Crystals of space group Pm-3m: bulk modulus, Young's modulus and transverse speed of sound

I calculated the bulk modulus, Young's modulus and transverse speed of sound of 10 crystals of space group Pm-3m with optB88-vdW, running CP2K 2026.2, and set out the values in the table below.

| crystal | bulk modulus (GPa) | Young's modulus (GPa) | transverse speed of sound (km/s) |
|---|---|---|---|
| Na4ClF3 | 38.1 | 61.99 | 3.214 |
| CsRb3H4 | 12.5 | 22.35 | 1.787 |
| LaB6 | 173.4 | 307.88 | 5.216 |
| Cd3PbSe4 | 55.2 | 70.12 | 1.981 |
| Cd4Te3S | 52.4 | 61.35 | 1.894 |
| Rb4IBr3 | 14.2 | 18.24 | 1.444 |
| CdPb3Se4 | 47.0 | 64.41 | 1.849 |
| Cs3RbH4 | 11.5 | 20.18 | 1.594 |
| La4PTe3 | 62.1 | 73.25 | 2.144 |
| Rb4I3Br | 12.8 | 16.31 | 1.344 |

Of the crystals in the table, LaB6 has the highest Young's modulus, 307.88 GPa, and Rb4I3Br the lowest, 16.31 GPa. Looking down the table, I see that the crystals with a higher Young's modulus mostly show a higher transverse speed of sound too.

A counterexample: Cd3PbSe4 (Young's modulus 70.12 GPa, transverse speed of sound 1.981 km/s) and Na4ClF3 (Young's modulus 61.99 GPa, transverse speed of sound 3.214 km/s). The Young's modulus of Cd3PbSe4 is higher, yet its transverse speed of sound is lower. I have separated the 4 crystals that contain rubidium from the rest. Their mean Young's modulus is 19.27 GPa, against 106.50 GPa for the others.